# Properties of crystals that contain hafnium: effective hole mass, effective electron mass and mean nearest-neighbour distance

The following entries cover 11 crystals that contain hafnium. Their effective hole mass, effective electron mass and mean nearest-neighbour distance are calculated values, obtained with r2SCAN+D3(BJ) in VASP 6.6.1.

| crystal | structure | hole mass (mₑ) | electron mass (mₑ) | mean nearest-neighbour distance (Å) |
|---|---|---|---|---|
| ZrHf2Se3S3 | P3m1 | 0.280 | 0.5 | 2.6004 |
| Hf2Se3S | P-3m1 | 0.286 | 0.5 | 2.6101 |
| Hf2Se3S | Pm | 0.293 | 0.5 | 2.5972 |
| ZrHf3Se3S5 | Pm | 0.319 | 0.5 | 2.5679 |
| ZrHf3Se8 | P-1 | 0.325 | 0.5 | 2.6632 |
| Hf3Se5S | P31m | 0.348 | 0.5 | 2.6038 |
| HfPtS4 | P2/m | 0.666 | 0.5 | 2.4372 |
| Hf2TiS6 | C2/m | 0.691 | 0.7 | 2.4738 |
| HfSn3S8 | C2/m | 0.760 | 0.5 | 2.5544 |
| HfS2 | P6_3mc | 0.810 | 0.6 | 2.5342 |
| HfPt3Se5S3 | Pm | 2.294 | 0.5 | 2.4598 |

There is a general tendency for the mean nearest-neighbour distance to be smaller in crystals with a larger effective hole mass. The tendency does not hold for ZrHf3Se8 and ZrHf2Se3S3. With an effective hole mass of 0.325 mₑ, ZrHf3Se8 exceeds ZrHf2Se3S3 (0.280 mₑ), while its mean nearest-neighbour distance of 2.6632 Å is larger than the 2.6004 Å of ZrHf2Se3S3.